The table lists the minimum optical phonon frequency, Poisson's ratio, Young's modulus and density of 13 crystals that contain phosphorus, calculated with MACE-MPA-0+D3(BJ) in MACE.

```
crystal           min. optical phonon at Γ (cm⁻¹)  Poisson's ratio  Young's modulus (GPa)  density (g/cm³)
P8Se11O (P1)                                21.81           0.2851                   23.7             3.82
In4Sb3P (P-43m)                             38.73           0.3392                   46.6             5.50
CuSbPBr (P3m1)                              44.45           0.3583                   41.7             5.83
Al4SbAsP2 (R3m)                             53.98           0.3244                   91.1             3.38
Ga5InAs5P (Cm)                              54.86           0.3047                   85.3             5.14
Al4Ga2As3P3 (Pm)                            67.71           0.3112                  101.7             3.65
Al2Ga6P7N (Pm)                              80.63           0.2993                  108.7             3.85
ZrTiP2Cl2 (Pm)                              83.21           0.2902                   31.7             3.26
BaSrP4O12 (P2/m)                            83.90           0.2696                  194.5             4.41
Al4GaP5 (Imm2)                              85.60           0.3088                  112.6             2.74
NaPO3 (R-3c)                                86.79           0.3042                  284.0             4.14
MgSiP2O8 (Amm2)                            119.07           0.1792                  171.5             3.28
Li2TaPO6 (R3)                              138.65           0.2676                  133.5             5.60
```

As a tendency, a higher Young's modulus goes with a higher minimum optical phonon frequency. Al4SbAsP2 and ZrTiP2Cl2 run against this: Al4SbAsP2 has the higher Young's modulus (91.1 GPa against 31.7 GPa), yet its minimum optical phonon frequency is lower, 53.98 cm⁻¹ against 83.21 cm⁻¹. The Young's modulus of NaPO3 is the highest in the table, at 284.0 GPa, and that of P8Se11O the lowest, at 23.7 GPa.